# Results for films that contain gallium: electron affinity and band gap

The table lists electron affinity and band gap for 16 films that contain gallium, all calculated with RPBE in GPAW. Before these calculations, the structures had been relaxed with PBEsol.

```
crystal	crystal structure	film	electron affinity (eV)	band gap (eV)
AlGa3In2N6(10-10)	P31m	14.8 Å	3.9	1.344
GaInTe5(100)	I-4	11.9 Å	4.2	1.030
Al2Ga4SbAsP4(11-20)	–	8 Å, As at the surface	4.1	1.041
AlGa2Sb3(010)	Imm2	19.5 Å	3.7	0.617
GaAlN2(001)	–	8 Å, Al at the surface	2.4	2.368
Al5Ga3B2N10(11-20)	–	8 Å, B at the surface	2.9	2.273
GaAlP2(11-20)	R3m	3.9 Å	3.7	2.110
Sc2GaN3(10-10)	P-3m1	10.8 Å	3.0	1.130
GaIn2P3(100)	Imm2	8.1 Å	3.8	1.397
Ga2Te3(11-20)	R-3m	8.1 Å	4.0	0.830
AlGa2AsP2(11-20)	P3m1	3.9 Å	3.4	1.970
GaInSbP(11-20)	R3m	8.4 Å	3.8	0.939
Al5Ga3In2N10(11-20)	–	8 Å, In at the surface	3.6	1.425
GaInN2(010)	Cm	6.7 Å	4.4	0.998
GaN(10-10)	wurtzite	8.3 Å	3.8	1.753
AlGa2Sb2P(11-20)	P3m1	4.2 Å	3.6	1.500
```

The largest band gap was found for GaAlN2(001), at 2.368 eV. The smallest band gap was that of AlGa2Sb3(010), at 0.617 eV. On the whole, a larger band gap went with a smaller electron affinity in this table. Al2Ga4SbAsP4(11-20) and AlGa2Sb3(010) did not fit the tendency. Al2Ga4SbAsP4(11-20) had the larger band gap, 1.041 eV against 0.617 eV, and still the larger electron affinity, 4.1 eV against 3.7 eV. Averaged over the 4 crystals that contain antimony, the band gap was 1.024 eV. For the rest it was 1.552 eV.